Crystals that contain platinum: calculated mean nearest-neighbour distance and formation energy

The mean nearest-neighbour distance and formation energy given below for 19 crystals that contain platinum were obtained from PET-OMat-S calculations performed with UPET 0.3.1. The mean atomic mass listed in the table is not a calculated quantity but follows directly from the chemical formula.

| crystal | structure | mean nearest-neighbour distance (Å) | mean atomic mass (u) | formation energy (eV/atom) |
|---|---|---|---|---|
| Fe3Ni5Pt4 | Amm2 | 2.55 | 103.44 | -0.18 |
| AlFeNiPt | F-43m | 2.58 | 84.15 | -0.43 |
| Mn2Pt | Immm | 2.69 | 101.65 | -0.17 |
| Pd3PtS4 | Fmmm | 2.34 | 80.32 | -0.41 |
| Ag2Au3Pt5 | P1 | 2.81 | 178.21 | 0.02 |
| Ni5Pt3Si2Ge2 | P3m1 | 2.39 | 90.01 | -0.39 |
| CaZrPt4 | F-43m | 2.84 | 151.94 | -0.83 |
| Co2NiPt5 | I4/mmm | 2.70 | 143.99 | -0.07 |
| Co2PtRuSi8 | Pmm2 | 2.35 | 53.22 | -0.41 |
| PtIr | CsCl type | 2.71 | 193.65 | 0.37 |
| Ta8NiPt3 | P422 | 2.64 | 174.29 | -0.38 |
| PtRhIr2 | P4/mmm | 2.67 | 170.61 | 0.24 |
| InPtSn | Pmmn | 2.80 | 142.87 | -0.49 |
| Ni3PtGe4 | R3 | 2.51 | 82.71 | -0.17 |
| CoNi4Pt2RuSi8 | Cm | 2.33 | 63.10 | -0.54 |
| Mn3Fe2Pt3 | P-4m2 | 2.65 | 107.72 | -0.15 |
| La2Ga5In5Pt | I-4m2 | 2.82 | 107.36 | -0.39 |
| NiPt | WC type | 2.64 | 126.89 | -0.02 |
| Ga2Hg3Pt3 | Pm | 2.65 | 165.81 | -0.18 |

The values of mean nearest-neighbour distance span the interval between 2.33 Å, for CoNi4Pt2RuSi8, and 2.84 Å, for CaZrPt4. Crystals with a higher mean atomic mass generally also have a larger mean nearest-neighbour distance, although the trend is not without exceptions. Ta8NiPt3 and La2Ga5In5Pt provide a counterexample. The mean atomic mass of Ta8NiPt3 is higher (174.29 u against 107.36 u), but the mean nearest-neighbour distance of Ta8NiPt3 is smaller (2.64 Å against 2.82 Å).